**Minimum optical phonon frequency, lattice parameter a and elastic constant C11 across crystals with the Heusler structure**

Below are the minimum optical phonon frequency, lattice parameter a and elastic constant C11 of 11 crystals with the Heusler structure. None of these numbers are measured. They come from SevenNet-l3i5 calculations done in SevenNet 0.13.0.

| crystal | min. optical phonon at Γ (cm⁻¹) | a (Å) | C11 (GPa) |
|---|---|---|---|
| Mn2FeSi | 176.78 | 5.6005 | 248 |
| VAlFe2 | 206.16 | 5.7077 | 272 |
| Ni2ReSi | 111.98 | 5.8121 | 198 |
| CoCu2Ru | 154.36 | 5.8569 | 195 |
| Co2ReGe | 90.92 | 5.8586 | 225 |
| AlNiRu2 | 168.24 | 5.9214 | 270 |
| CdNi2Ru | 104.99 | 6.0459 | 162 |
| Zn2FeSi | 116.71 | 6.0968 | 55 |
| CuPd2Ge | 103.02 | 6.1236 | 146 |
| Fe2RuPb | 27.39 | 6.2669 | 130 |
| AuPt2Sn | 91.36 | 6.5718 | 157 |

- Looking at the elastic constant C11, the range runs from 55 GPa for Zn2FeSi up to 272 GPa for VAlFe2.
- Crystals with a higher elastic constant C11 tend to have a smaller lattice parameter a, though this is a tendency rather than a strict rule.
- AlNiRu2 goes against this. Its elastic constant C11 is higher than that of Ni2ReSi (270 GPa against 198 GPa), yet its lattice parameter a is larger (5.9214 Å against 5.8121 Å).